## Comparing density and volume per atom across crystals that contain tantalum

Here we have calculated the density and volume per atom for 10 crystals that contain tantalum, using PET-MAD-S 1.6 as the method and UPET as the program, and collected the results in a table. One column needs no calculation at all: the mean atomic mass comes straight from the formula of each crystal.

```
crystal            density (g/cm³)  mean atomic mass (u)  volume per atom (Å³)
Sc2TaNbN4 (P3m1)             8.046                 52.47                 10.83
Ta2V3CN4 (I4/mmm)           10.067                 58.28                  9.61
TaVC2 (P4/mmm)              10.438                 63.98                 10.18
TiTa2NbN4 (R3m)             11.060                 69.84                 10.49
TaWGe4 (P4/mmm)             11.704                109.22                 15.50
Ta3Ru5B2 (P4/mbm)           13.416                106.98                 13.24
HfTa2C3 (I4/mmm)            13.875                 96.07                 11.50
Ta2WMo3 (Amm2)              14.035                138.93                 16.44
TaW2Mo3 (P4/mmm)            14.315                139.41                 16.17
Ta3Mo (Fm-3m)               15.240                159.70                 17.40
```

Of all the crystals listed, Ta3Mo has the largest volume per atom (17.40 Å³) and Ta2V3CN4 the smallest (9.61 Å³). There is a clear trend between the mean atomic mass and the volume per atom. On the whole, the crystals with a higher mean atomic mass also show a larger volume per atom. An exception can be found in TaVC2 and Sc2TaNbN4. With 63.98 u, TaVC2 has a higher mean atomic mass than Sc2TaNbN4 with 52.47 u, yet its volume per atom (10.18 Å³) is smaller than the volume per atom of Sc2TaNbN4 (10.83 Å³). Among the crystals listed, 3 contain molybdenum. Their volume per atom averages 16.67 Å³, compared with 11.62 Å³ for the others.